The calculations used PBEsol as implemented in FLEUR. They were carried out for 10 crystals of four elements. The table gives the resulting minimum direct gaps. The crystal structures had been relaxed with r2SCAN before these calculations. The mean atomic mass was taken from the formula. The calculations do not affect it.

```
crystal             minimum direct gap (eV)  mean atomic mass (u)
CdPbSeS (P3m1)                          0.8                 107.7
Zn2BeTeSe2 (P3m1)                       1.2                  70.9
NaHf2BiO6 (Fm-3m)                       1.0                  68.5
GaCuSiSe4 (I-4)                         1.4                  68.2
LaCuSO (P4/nmm)                         1.6                  62.6
ZnCu2GeS4 (I-4)                         0.6                  49.2
YSc2InO6 (R3)                           3.6                  39.0
ScAlInN3 (Imm2)                         2.0                  38.1
Al4SeC2S (I-4)                          1.4                  30.4
ScAl2GaN4 (P4/mmm)                      0.7                  28.1
```

No crystal in the table exceeds the minimum direct gap of YSc2InO6, which is 3.6 eV. None falls below that of ZnCu2GeS4, which is 0.6 eV. The mean atomic masses and the minimum direct gaps of these crystals appear unrelated.